# Crystals that contain silicon, computed band gaps

For 8 crystals that contain silicon, band gaps were calculated with TPSS, using VASP 6.6.1. The results are tabulated below. Structures were relaxed beforehand with HSE06. The mass column is derived from the formula alone.

\begin{tabular}{lrrr}
\hline
crystal & structure & band gap (eV) & mean atomic mass (u) \\
\hline
SiO2 & P4\_12\_12 & 6.0 & 20.03 \\
Si6GeC5 & P31m & 1.5 & 25.10 \\
MgSiAs2 & I-42d & 1.2 & 50.56 \\
MgSiSb2 & I-42d & 1.0 & 73.98 \\
MgSiSbAs & P-4 & 1.0 & 62.27 \\
ZnCdSi2As4 & I-4 & 1.0 & 66.71 \\
MgSiSbAs & I2\_12\_12\_1 & 0.8 & 62.27 \\
CdCu2SiTe4 & I-42m & 0.5 & 97.25 \\
\hline
\end{tabular}

As a rule, the mean atomic mass is lower in crystals whose band gap is larger. An exception: MgSiSb2 has a larger band gap than MgSiSbAs (I2_12_12_1) (1.0 eV, 0.8 eV), while its mean atomic mass of 73.98 u is higher than the 62.27 u of MgSiSbAs (I2_12_12_1). Band gap is largest for SiO2, at 6.0 eV, and smallest for CdCu2SiTe4, at 0.5 eV.